The table lists the densities of states near the Fermi level of 11 crystals that contain gold, which we calculate with WC in SIESTA. Before these calculations, we relax the crystal structures with PBE. The formula alone fixes the mean atomic mass, so the calculations do not affect it. Some of these crystals exist only on paper, and calculations like these do not reveal whether every one of them can be made.

| crystal | mean atomic mass (u) | DOS within 0.2 eV of the Fermi level (states/eV per atom) |
|---|---|---|
| SrAu2 (P6/mmm) | 161 | 0.322 |
| Cd2AgAuBi2 (R3m) | 158 | 0.360 |
| Au2PbSbP (Amm2) | 151 | 0.375 |
| ScAu2 (I4/mmm) | 146 | 0.361 |
| Ag3Au (P6_3/mmc) | 130 | 0.291 |
| LaAu2Si2 (I4/mmm) | 118 | 0.275 |
| ScAuSe2 (I4_1/amd) | 100 | 0.257 |
| Mn2ZnAu (P4/mmm) | 93 | 0.565 |
| TiZn2Ni2Au (P4mm) | 82 | 0.756 |
| ScZnAuC2 (P-4m2) | 66 | 0.672 |
| Li4Mg2GaAu (R3m) | 43 | 0.315 |

Of all entries, TiZn2Ni2Au has the highest density of states near the Fermi level, at 0.756 states/eV per atom, and ScAuSe2 has the lowest, at 0.257 states/eV per atom. The density of states near the Fermi level does not follow the mean atomic mass in any clear way here. Splitting the table, we find a mean density of states near the Fermi level of 0.664 states/eV per atom for the 3 crystals that contain zinc and of 0.320 states/eV per atom for all others.